We ran SevenNet-0 calculations in SevenNet for 12 crystals of space group Cm. The table shows the resulting longitudinal speed of sound, Debye temperature and shear modulus.

```
crystal	longitudinal speed of sound (km/s)	elastic Debye temperature (K)	shear modulus (GPa)
AlIn5Sb6	3.29	159.5	12.72
VMoH	5.98	300.2	29.42
Al4GaB3As8	5.26	334.6	31.32
Al2NiCu	5.58	337.1	31.34
MgZn2CdO4	5.60	360.8	33.46
MgZn3CdO5	5.63	366.5	34.55
MoAsP	5.25	315.9	39.33
LaScTa2O8	4.76	369.1	48.16
Zn2Al3GaO8	7.32	536.7	57.33
W2MoSi5Ge	5.62	358.6	59.22
Zn2Al3InO8	7.11	535.2	62.56
Si5C7	9.77	860.9	98.62
```

The shear modulus and the Debye temperature mostly go together: a higher shear modulus usually means a higher Debye temperature. The trend fails for MoAsP and Al2NiCu. MoAsP has the higher shear modulus of the two, 39.33 GPa against 31.34 GPa. Still, its Debye temperature is lower, at 315.9 K against 337.1 K. Across the table, the shear modulus ranges from 12.72 GPa for AlIn5Sb6 to 98.62 GPa for Si5C7. These calculations do not show whether all of these crystals can be made. Some exist only on paper.